# Computed formation energy and band gap for crystals that contain oxygen

The table lists the formation energy and band gap of 15 crystals that contain oxygen, calculated with PBE in CP2K. Only the mean atomic mass is taken directly from the formula.

```
crystal	structure	formation energy (eV/atom)	mean atomic mass (u)	band gap (eV)
NbRu2WO8	P2/m	-1.645	50.6	0.00
Zr2HfNbO8	I-4	-3.158	48.5	0.00
Al3Fe3Se4O4	R3m	-0.977	44.9	0.00
NbWO5	Pmmm	-2.354	51.0	0.00
Ta3RuO8	Cmmm	-2.413	64.3	0.00
Ba2TaSbO6	P4/mmm	-2.435	67.3	0.00
WSi3O8	C2/m	-2.276	33.0	0.00
Al3BiO6	Cm	-2.217	38.6	0.38
SnSO	Pna2_1	-0.603	55.6	0.52
Sr2GaSbO6	I4/m	-2.069	46.3	1.16
LaZrNO2	Pmma	-2.634	55.2	1.23
MgCdSn2O6	Pmc2_1	-1.556	47.0	1.26
Ti2Sn3O10	P4_2/mnm	-2.023	40.8	1.59
GeO2	R32	-1.461	34.9	3.04
SrCaHf2O6	Pmm2	-3.369	58.1	3.78
```

For the 3 crystals that contain niobium, the band gap averages 0.00 eV. The remaining crystals average 1.08 eV. The mean atomic mass does not follow the band gap in any clear way here.

Some of these crystals exist only on paper, and calculations of this kind cannot show whether all of them can be made.